We use Quantum ESPRESSO 7.5 to calculate, with PBEsol, the work function and surface energy of 11 films with (100) faces that contain nitrogen. The table collects the results.

| crystal | crystal structure | film | work function (eV) | surface energy (J/m²) |
|---|---|---|---|---|
| ZrTi5N6(100) | C2/m | 19.2 Å | 3.049 | 1.763 |
| Nb4N3(100) | I4/mmm | 10.9 Å | 3.289 | 1.851 |
| WMoN(100) | I-4m2 | 6.3 Å | 4.106 | 2.329 |
| Sc4InN5(100) | C2/m | 13.8 Å | 3.475 | 3.303 |
| YSc2In3N6(100) | C2/m | 9.8 Å | 4.375 | 2.164 |
| Zr2N(100) | rutile | 13.4 Å | 3.349 | 2.637 |
| Hf2TiN3(100) | C2/m | 19.9 Å | 2.617 | 1.805 |
| Sc2AlN3(100) | C2/m | 4.6 Å | 3.303 | 3.292 |
| Hf5NbN6(100) | C2/m | 9.5 Å | 3.675 | 2.976 |
| Zr5C2N3(100) | C2/m | 7.3 Å | 2.714 | 2.114 |
| La3Ni2B2N3(100) | I4/mmm | 7.4 Å | 2.691 | 1.596 |

Of all entries, YSc2In3N6(100) shows the largest work function (4.375 eV), while Hf2TiN3(100) shows the smallest work function (2.617 eV). Where the work function is larger, the surface energy tends to be higher too. The tendency fails for YSc2In3N6(100) against Sc2AlN3(100): the work function of YSc2In3N6(100) is larger (4.375 eV versus 3.303 eV), and still its surface energy is lower (2.164 J/m² versus 3.292 J/m²). With a work function of 3.289 eV for Nb4N3(100) and 3.303 eV for Sc2AlN3(100), the two are close. Their surface energy is not: 1.851 J/m² and 3.292 J/m².